Table: maximum zone-centre phonon frequency without LO shift and minimum direct gap for crystals of space group Cmc2_1

Here I collect 6 crystals of space group Cmc2_1 together with their maximum zone-centre phonon frequency without LO shift and minimum direct gap. All values come from my own r2SCAN calculations in the unnamed plane-wave code.

| crystal | max. phonon at Γ, no LO shift (cm⁻¹) | minimum direct gap (eV) |
|---|---|---|
| Li2PNO2 | 1108.8 | 6.6 |
| Ga3SbN2 | 580.9 | 1.5 |
| Ag2SiTe3 | 366.2 | 0.9 |
| Ag2GeTe3 | 232.4 | 0.3 |
| CdHg2SeS2 | 278.1 | 0.3 |
| Ag2SnTe3 | 192.5 | 0.2 |

If we sort the table by minimum direct gap, Ag2SnTe3 comes at one end with 0.2 eV and Li2PNO2 at the other with 6.6 eV. Broadly, I see maximum zone-centre phonon frequency without LO shift and minimum direct gap rising and falling together here, in the sense that a higher maximum zone-centre phonon frequency without LO shift tends to come with a larger minimum direct gap. Going down the group in the series Ag2SiTe3 0.9 eV, Ag2GeTe3 0.3 eV, Ag2SnTe3 0.2 eV, the minimum direct gap falls at every step. The mean minimum direct gap is 0.5 eV for the 3 crystals that contain tellurium and 2.8 eV for all others.